**The Fermi velocity, Poisson's ratio, lattice parameter a and elastic constant C11 of crystals of the CsCl type from calculation**

The table lists the Fermi velocity, Poisson's ratio, lattice parameter a and elastic constant C11 of 13 crystals of the CsCl type, calculated with PBEsol in VASP.

| crystal | mean Fermi velocity (×10⁵ m/s) | Poisson's ratio | a (Å) | C11 (GPa) |
|---|---|---|---|---|
| LiLa | 3.624 | 0.2961 | 3.81 | 25 |
| TlHg | 11.623 | 0.4684 | 3.75 | 38 |
| CaCd | 7.032 | 0.2584 | 3.77 | 50 |
| CaIn | 8.669 | 0.2499 | 3.80 | 51 |
| GdCd | 2.980 | 0.3265 | 3.71 | 70 |
| ScAl | 4.488 | 0.2723 | 3.35 | 98 |
| GdCu | 4.403 | 0.3050 | 3.45 | 108 |
| LuZn | 4.046 | 0.2651 | 3.43 | 109 |
| HfCu | 2.641 | 0.4034 | 3.19 | 160 |
| TiNb | 3.982 | 0.4734 | 3.22 | 174 |
| GaRh | 4.707 | 0.3637 | 3.00 | 271 |
| WSi | 4.605 | 0.3799 | 3.03 | 294 |
| FeRh | 3.090 | 0.3320 | 2.96 | 294 |

Crystals with a larger lattice parameter a mostly showed a lower elastic constant C11. The comparison of CaIn with TlHg ran counter to this: a lattice parameter a of 3.80 Å against 3.75 Å came with an elastic constant C11 of 51 GPa against 38 GPa, so the elastic constant C11 of CaIn was higher.